For 8 crystals of space group P-4m2 that contain silver I computed the elastic constant C11 and lattice parameter a using PET-OMat-S as implemented in UPET. The values are collected below.

| crystal | C11 (GPa) | a (Å) |
|---|---|---|
| LiAgSnSb2 | 59.9 | 4.7618 |
| LiNd2AgBi4 | 87.6 | 4.5562 |
| AgGaS2 | 96.9 | 3.7944 |
| Y2AgAuSb4 | 107.7 | 4.3891 |
| Hf2AgSb3 | 116.6 | 4.0118 |
| V2AgSb3 | 124.5 | 3.8109 |
| Ta2AgSb3 | 157.3 | 3.8834 |
| Ni3Cu7Ag2 | 176.4 | 3.6833 |

Where the elastic constant C11 is higher, the lattice parameter a tends to be smaller, with some exceptions. Hf2AgSb3 does not fit this: its elastic constant C11 is higher than that of AgGaS2 (116.6 GPa against 96.9 GPa), yet its lattice parameter a is larger (4.0118 Å against 3.7944 Å). The largest lattice parameter a here belongs to LiAgSnSb2, at 4.7618 Å. At the other end is Ni3Cu7Ag2, with 3.6833 Å.